Values of density of states near the Fermi level and maximum atomic spin moment for 6 films with (0001) faces that contain cobalt are given below. They were computed with FLEUR using WC. All structures had been relaxed beforehand using PBEsol.

| crystal | crystal structure | film | DOS within 0.2 eV of the Fermi level (states/eV per atom) | max. spin moment of an atom (μB) |
|---|---|---|---|---|
| Co3Mo(0001) | P6_3/mmc | 8.1 Å | 1.06 | 0.605 |
| Co3Ir2(0001) | – | 10 Å, Ir at the surface | 1.12 | 1.688 |
| Co(0001) | hcp | 17.8 Å | 0.86 | 1.729 |
| CoIr2(0001) | CdI2 type | 6.4 Å | 1.65 | 1.740 |
| Co3Rh2(0001) | – | 10 Å, Rh at the surface | 1.34 | 1.760 |
| CoNi3(0001) | P6_3/mmc | 8.0 Å | 1.39 | 1.841 |

The largest maximum atomic spin moment in the table is that of CoNi3(0001) (1.841 μB), the smallest that of Co3Mo(0001) (0.605 μB). In most cases, the larger the maximum atomic spin moment, the higher the density of states near the Fermi level.

Co(0001) and Co3Mo(0001) do not follow this tendency. The maximum atomic spin moment of Co(0001) is larger (1.729 μB vs. 0.605 μB), yet its density of states near the Fermi level is lower than that of Co3Mo(0001) (0.86 states/eV per atom vs. 1.06 states/eV per atom). Co(0001) and CoIr2(0001) have nearly the same maximum atomic spin moment (1.729 μB and 1.740 μB) but clearly different density of states near the Fermi level (0.86 states/eV per atom and 1.65 states/eV per atom).